Here we look at 11 films with (0001) faces. For each one, the table gives the minimum direct gap and ionisation energy, calculated with PBE using GPAW. Keep in mind that the structures were first relaxed with PBEsol, and only then were the values calculated with another method.

| crystal | crystal structure | film | minimum direct gap (eV) | ionisation energy (eV) |
|---|---|---|---|---|
| Al2O3(0001) | – | 9 Å, Al at the surface | 4.880 | 6.6 |
| AlGaO3(0001) | R-3 | 13.3 Å | 3.802 | 6.6 |
| C(0001) | P6_3/mmc | 10.4 Å, H-capped | 2.425 | 3.3 |
| GeO2(0001) | P3_121 | 5.7 Å | 2.248 | 7.9 |
| GaInO3(0001) | R-3 | 9.4 Å | 1.994 | 6.4 |
| Al3InO6(0001) | – | 9 Å, In at the surface | 1.963 | 4.4 |
| Si(0001) | P6_3/mmc | 6.3 Å, H-capped | 1.824 | 4.7 |
| Sb(0001) | R-3m | 3.7 Å | 0.988 | 5.1 |
| Ba9GaIn2N9(0001) | – | 8 Å, In at the surface | 0.811 | 3.0 |
| Ge(0001) | P6_3/mmc | 6.6 Å, H-capped | 0.794 | 4.5 |
| Ba9Al2GaN9(0001) | – | 8 Å, Al at the surface | 0.778 | 2.9 |

The largest minimum direct gap belongs to Al2O3(0001) (4.880 eV), and the smallest to Ba9Al2GaN9(0001) (0.778 eV). Crystals with a larger minimum direct gap mostly have a higher ionisation energy as well. Here is one case that does not fit: the minimum direct gap is 2.425 eV for C(0001) and 0.988 eV for Sb(0001), while the ionisation energy is 3.3 eV for C(0001) and 5.1 eV for Sb(0001), so C(0001) has the lower ionisation energy of the two.